**Calculated outward shift of the neighbours and defect formation energy for oxygen vacancies in crystals that contain oxygen**

We calculated the outward shift of the neighbours and defect formation energy of 13 oxygen vacancies in crystals that contain oxygen with MACE-MPA-0. The runs were done in MACE. The table below collects the results.

| crystal | crystal structure | defect | mean outward shift of neighbours (Å) | defect formation energy (eV) |
|---|---|---|---|---|
| ScTaO4 | I4_1md | O vacancy (next to 2 Sc and 1 Ta), cell of 35 atoms | 0.3 | 5.2 |
| YTaO4 | I-4m2 | O vacancy (next to 2 Ta), cell of 29 atoms | 0.2 | 6.0 |
| Li2ZrTeO6 | R3 | O vacancy (3-fold site), cell of 39 atoms | 0.1 | 2.9 |
| ZrHf3O8 | P2/m | O vacancy (site 4 of 4), cell of 23 atoms | 0.1 | 6.2 |
| La4Ti5Te3O24 | P1 | O vacancy (site 22 of 24), cell of 35 atoms | 0.1 | 2.3 |
| BaSrTi2O6 | I4mm | O vacancy (5-fold site), cell of 29 atoms | 0.1 | 5.2 |
| Zr4O | Pm-3m | O vacancy, cell of 39 atoms | 0.0 | 6.2 |
| SiGe2SnO8 | Imm2 | O vacancy (site 3 of 4), cell of 35 atoms | 0.0 | 4.3 |
| MgZn2O3 | C2/m | O vacancy (site 2 of 4), cell of 23 atoms | -0.1 | 5.2 |
| MgZnO2 | Cm | O vacancy (site 2 of 6), cell of 35 atoms | -0.1 | 6.0 |
| Ta2Zn3O8 | C2/c | O vacancy (site 4 of 4), cell of 25 atoms | -0.1 | 5.5 |
| InAuO2 | R-3m | O vacancy, cell of 27 atoms | -0.3 | 2.9 |
| LiHO | – | O vacancy, sheet, cell of 23 atoms | -1.1 | 4.7 |

Knowing the defect formation energy of a crystal here does not indicate its outward shift of the neighbours in any clear way. All defects are neutral, and their energies are given for exchange of atoms with the pure elements.